**Mean nearest-neighbour distance, minimum direct gap and density of crystals of two elements**

We look at the mean nearest-neighbour distance, minimum direct gap and density of 13 crystals of two elements. The numbers are calculated, not measured. The method is HISS, and the program is the unnamed code. Mean atomic mass needs no calculation of the crystal. The formula fixes it.

| crystal | structure | mean nearest-neighbour distance (Å) | minimum direct gap (eV) | mean atomic mass (u) | density (g/cm³) |
|---|---|---|---|---|---|
| Na3P | ReO3 type | 2.7399 | 1.27 | 24.99 | 1.0 |
| BeO | wurtzite | 1.6356 | 11.00 | 12.51 | 3.1 |
| BaS3 | P-42_1m | 2.3433 | 2.95 | 58.38 | 3.9 |
| ZnS | wurtzite | 2.3336 | 3.99 | 48.72 | 4.1 |
| ZnS | R3m | 2.3336 | 3.96 | 48.72 | 4.1 |
| ZnS | P3m1 | 2.3337 | 3.93 | 48.72 | 4.1 |
| Nb2O5 | C2/m | 1.8380 | 5.33 | 37.97 | 4.6 |
| Ag3P | ReO3 type | 2.4029 | 2.10 | 88.65 | 5.3 |
| BaSe3 | P-42_1m | 2.6013 | 2.41 | 93.56 | 5.4 |
| Ga4C3 | R-3m | 1.9937 | 2.87 | 44.99 | 6.2 |
| Ta2O5 | Cmmm | 1.9244 | 5.12 | 63.13 | 7.7 |
| BiO2 | C2/c | 2.0724 | 3.32 | 80.33 | 9.5 |
| Au3N | ReO3 type | 2.1319 | 1.88 | 151.23 | 13.0 |

The minimum direct gap and the mean nearest-neighbour distance tend to move in opposite directions. A larger minimum direct gap mostly comes with a smaller mean nearest-neighbour distance. An exception appears with BaS3 and Au3N. Of the two, BaS3 has the larger minimum direct gap: 2.95 eV versus 1.88 eV. Its mean nearest-neighbour distance, however, is larger: 2.3433 Å versus 2.1319 Å.